I ran r2SCAN calculations in VASP for 11 nickel-doped crystals that contain oxygen, and the table gives the change in volume per atom, gap between filled and empty levels and distance to the site's neighbours that came out of them.

\begin{tabular}{lrrrrr}
\hline
crystal & crystal structure & defect & change in volume (\%) & gap between filled and empty levels (eV) & mean distance to neighbours (Å) \\
\hline
Li3AlGa2O6 & C2/m & Ni-doped, cell of 48 atoms & 1.58 & 0.31 & 2.194 \\
AlBO3 & R-3c & Ni-doped, cell of 40 atoms & 1.03 & 0.32 & 1.993 \\
Li2TaNbO6 & R3 & Ni-doped, cell of 40 atoms & 0.50 & 0.00 & 2.097 \\
InCuO2 & R-3m & Ni-doped, cell of 28 atoms & 0.11 & 0.00 & 1.816 \\
Cr2CoO4 & spinel & Ni-doped, cell of 28 atoms & -0.26 & 0.00 & 1.959 \\
MgZn2CdO4 & Amm2 & Ni-doped, cell of 32 atoms & -0.29 & 0.56 & 1.981 \\
BiFeO3 & R3c & Ni-doped, cell of 30 atoms & -1.09 & 0.00 & 2.040 \\
SrTiO3 & I4/mcm & Ni-doped, cell of 40 atoms & -1.48 & 0.54 & 1.902 \\
BaSrTi2O6 & Amm2 & Ni-doped, cell of 40 atoms & -1.49 & 0.63 & 1.928 \\
Sr3HfTi2O9 & P-3m1 & Ni-doped, cell of 30 atoms & -2.28 & 1.45 & 1.890 \\
ZrO2 & P2\_1/c & Ni-doped, cell of 24 atoms & -2.50 & 1.24 & 2.091 \\
\hline
\end{tabular}

Crystals with a larger change in volume per atom mostly have a smaller gap between filled and empty levels. Compare Ni-doped AlBO3 with Ni-doped BiFeO3. Although Ni-doped AlBO3 has the larger change in volume per atom, 1.03 % against -1.09 %, its gap between filled and empty levels of 0.32 eV is larger than that of Ni-doped BiFeO3, 0.00 eV. Averaged over the 3 crystals that contain strontium, the gap between filled and empty levels is 0.87 eV, compared with 0.30 eV for the remaining crystals.